# Table of distance to the site's neighbours, density of states near the Fermi level and change in volume per atom: aluminium-doped crystals that contain platinum

Below are the distance to the site's neighbours, density of states near the Fermi level and change in volume per atom for 9 aluminium-doped crystals that contain platinum. All values are my own calculations, done with PBEsol in the unnamed code.

```
crystal,crystal structure,defect,mean distance to neighbours (Å),DOS within 0.4 eV of the Fermi level (states/eV per atom),change in volume (%)
FeCoNiPt,Pmmm,"Al-doped, cell of 32 atoms",2.60,0.81,0.6
MnPt3,Cu3Au type,"Al-doped, cell of 32 atoms",2.71,0.72,-0.2
Ni2PtIrSi4,Pm,"Al-doped, cell of 32 atoms",2.63,0.30,1.6
TiPt3,Cu3Au type,"Al-doped, cell of 32 atoms",2.75,0.90,-0.1
Pt4Si3Ge,Pm,"Al-doped, cell of 32 atoms",2.66,0.25,0.2
PdPt3Si3Ge,Pm,"Al-doped, cell of 32 atoms",2.65,0.24,0.1
PdPt3Si4,Pm,"Al-doped, cell of 32 atoms",2.62,0.23,0.2
FeCo3Ni3Pt,P-4m2,"Al-doped, cell of 32 atoms",2.57,1.08,0.6
CoNiPt2Si4,Pm,"Al-doped, cell of 32 atoms",2.58,0.28,1.8
```

In this set, knowing the distance to the site's neighbours of a crystal tells me little about its density of states near the Fermi level. I split the table: the 5 crystals that contain silicon average 0.26 states/eV per atom in density of states near the Fermi level, the remaining ones 0.88 states/eV per atom. The density of states near the Fermi level ranges from 0.23 states/eV per atom for Al-doped PdPt3Si4 to 1.08 states/eV per atom for Al-doped FeCo3Ni3Pt.